Calculated values of maximum zone-centre phonon frequency without LO shift and lattice parameter a for crystals of space group F-43m that contain oxygen

The table lists the maximum zone-centre phonon frequency without LO shift and lattice parameter a of 15 crystals of space group F-43m that contain oxygen, which we calculate with MACE-MPA-0 in MACE.

```
crystal     max. phonon at Γ, no LO shift (cm⁻¹)  a (Å)
BaCaYTaO6                                 824.41   8.45
TiNi4GeO8                                 730.26   8.38
CaSO4                                    1056.29   8.51
BaCaLuAsO6                                748.00   8.07
K2MgZrO4                                  837.11   9.02
KLaZrBiO6                                 750.67   8.52
LaTiFePbO6                                573.99   7.93
SrCaScGeO6                                741.88   7.95
BeSO4                                    1145.84   7.11
CaLiHfNbO6                                903.32   8.10
NaHfTiBiO6                                854.74   8.01
ZnCdNi4O8                                 607.81   8.46
KCaNbPbO6                                 787.61   8.31
HfNbSnPbO6                                713.85   8.25
LiLaHfTiO6                                870.61   7.98
```

The lattice parameter a ranges from 7.11 Å for BeSO4 to 9.02 Å for K2MgZrO4. For these crystals, the lattice parameter a tells us little about the maximum zone-centre phonon frequency without LO shift: the two show no clear relation. With almost equal lattice parameter a, 7.93 Å for LaTiFePbO6 and 7.98 Å for LiLaHfTiO6, the two crystals still differ clearly in maximum zone-centre phonon frequency without LO shift (573.99 cm⁻¹ and 870.61 cm⁻¹).

Whether all of these crystals can be made lies outside what such calculations show, and some are known only on paper.